This table covers 11 point defects in crystals that contain sulfur. Its columns show the change in volume per atom, density of states near the Fermi level and distance to the site's neighbours. Each value is the result of a calculation with r2SCAN+rVV10, done in VASP 6.6.1.

```
crystal    crystal structure                      defect  change in volume (%)  DOS within 0.4 eV of the Fermi level (states/eV per atom)  mean distance to neighbours (Å)
NbWTe3S                 P3m1  Sb-doped, cell of 24 atoms                  −1.1                                                       0.43                           2.8913
TiMoSe2S2               P3m1  As-doped, cell of 24 atoms                   0.0                                                       0.35                           2.5347
ZrMoS4                 P-6m2  As-doped, cell of 24 atoms                   0.1                                                       0.22                           2.7304
Pt2Se3S                 P3m1                    8.33% Br                   0.4                                                       0.29                           2.6797
TaMoS4                 P-6m2                      25% As                   0.5                                                       0.28                           2.7821
HfPtTe2S2                 Pm  Se-doped, cell of 24 atoms                   0.7                                                       0.16                           2.5999
TaWSe3S                 P3m1                      25% Nb                   1.0                                                       0.44                           2.5336
TaS2                     R3m  Br-doped, cell of 24 atoms                   2.0                                                       0.40                           2.7046
Pd2Te2SeS                 Pm   I-doped, cell of 24 atoms                   3.2                                                       0.43                           2.7598
TiMoTe2S2              P-6m2  In-doped, cell of 24 atoms                   4.4                                                       0.57                           2.6421
PtTeS                   P3m1                      25% Sb                   5.6                                                       0.25                           2.6784
```

The density of states near the Fermi level ranges from 0.16 states/eV per atom for Se-doped HfPtTe2S2 up to 0.57 states/eV per atom for In-doped TiMoTe2S2. Does the change in volume per atom follow the density of states near the Fermi level here? Not in any clear way. Group the crystals by whether they contain platinum. The 3 that do have a mean density of states near the Fermi level of 0.23 states/eV per atom. The others have 0.39 states/eV per atom.